**Crystals of four elements and their formation energy and minimum direct gap**

Below you will find 15 crystals of four elements. Their formation energy and minimum direct gap were computed with PBE+D3(BJ) in GPAW 26.7.0. The mean atomic mass column is not computed by the method. It is fixed by the formula of each crystal.

```
crystal              mean atomic mass (u)  formation energy (eV/atom)  minimum direct gap (eV)
BiSbTeSe2 (C2/m)                    123.3                       -0.25                      0.2
Sb2As2Te5Se (Pm)                    111.0                       -0.07                      0.3
ZrHf2Se5S (P3m1)                     97.2                       -1.40                      0.9
SbAsTe2S (R3m)                       96.8                       -0.15                      0.3
CdHgBr2Cl2 (P2_1/m)                  90.6                       -0.92                      2.2
W3MoSe3S5 (Pm)                       87.1                       -0.83                      1.2
WMoTeS3 (Pmn2_1)                     83.9                       -0.77                      1.2
ZrHfSe2S2 (P3m1)                     82.0                       -1.52                      1.2
Ga4Te2SeS (Cm)                       80.6                       -0.46                      0.5
CdBiClO2 (P2_1/m)                    77.8                       -1.27                      3.1
Ga4In4Se5S3 (P3m1)                   76.8                       -0.55                      0.6
VInP2Br2 (Pm)                        64.6                       -0.31                      0.4
TiZnBi2O6 (P4mm)                     62.7                       -1.80                      2.3
Na2CuBr2Cl (P3m1)                    50.8                       -1.28                      1.6
Ag2PH2Cl (Pm)                        47.4                        0.13                      1.0
```

The formation energy ranges from -1.80 eV/atom for TiZnBi2O6 up to 0.13 eV/atom for Ag2PH2Cl. If you compare pairs of crystals, the one with the larger minimum direct gap mostly has the lower formation energy.

An example that breaks the pattern: Ag2PH2Cl (minimum direct gap 1.0 eV, formation energy 0.13 eV/atom) and VInP2Br2 (minimum direct gap 0.4 eV, formation energy -0.31 eV/atom). Although the minimum direct gap of Ag2PH2Cl is larger, its formation energy is higher. We see the same kind of exception with CdHgBr2Cl2 and ZrHf2Se5S. With 2.2 eV, CdHgBr2Cl2 has a larger minimum direct gap than ZrHf2Se5S at 0.9 eV, but CdHgBr2Cl2 has a formation energy of -0.92 eV/atom, which is higher than the -1.40 eV/atom found for ZrHf2Se5S. The mean formation energy is -0.16 eV/atom for the 3 crystals that contain antimony and -0.92 eV/atom for all others.